## Elastic constant C33 and lattice parameter a of crystals of space group R3m that contain hydrogen

The table lists the elastic constant C33 and lattice parameter a of 6 crystals of space group R3m that contain hydrogen, calculated with PET-MAD-S 1.6 in UPET.

| crystal | C33 (GPa) | a (Å) |
|---|---|---|
| YZrHCl | 164.58 | 3.51 |
| Ba2HF3 | 92.28 | 4.39 |
| LiCuHBr | 62.53 | 3.73 |
| BaPH | 51.46 | 4.87 |
| BaAsH | 46.97 | 4.98 |
| BaSbH | 37.64 | 5.21 |

The lattice parameter a tends to fall as the elastic constant C33 rises across the table. Contrary to this tendency, the lattice parameter a of Ba2HF3 (4.39 Å) is larger than that of LiCuHBr (3.73 Å), even though the elastic constant C33 of Ba2HF3 (92.28 GPa) is higher than that of LiCuHBr (62.53 GPa). The lattice parameter a increases at every step of the series BaPH 4.87 Å, BaAsH 4.98 Å, BaSbH 5.21 Å, where a single element moves down its group.